## Crystals of space group P6_222: minimum direct gap, effective electron mass and mean nearest-neighbour distance

Below, the table shows the minimum direct gap, effective electron mass and mean nearest-neighbour distance of 7 crystals of space group P6_222, as we calculate them with r2SCAN in the unnamed plane-wave code.

\begin{tabular}{lrrr}
\hline
crystal & minimum direct gap (eV) & electron mass (mₑ) & mean nearest-neighbour distance (Å) \\
\hline
GeSe2 & 0.44 & 0.1 & 2.386 \\
GeS2 & 1.28 & 0.2 & 2.236 \\
SnO2 & 2.67 & 0.4 & 1.925 \\
TiO2 & 3.99 & 1.2 & 1.808 \\
GeO2 & 4.10 & 0.4 & 1.728 \\
SiO2 & 6.49 & 0.5 & 1.608 \\
CO2 & 7.20 & 1.2 & 1.384 \\
\hline
\end{tabular}

GeSe2 has the largest mean nearest-neighbour distance in the table (2.386 Å), and CO2 has the smallest mean nearest-neighbour distance (1.384 Å). The order of the crystals by minimum direct gap is the exact reverse of their order by mean nearest-neighbour distance, without exception.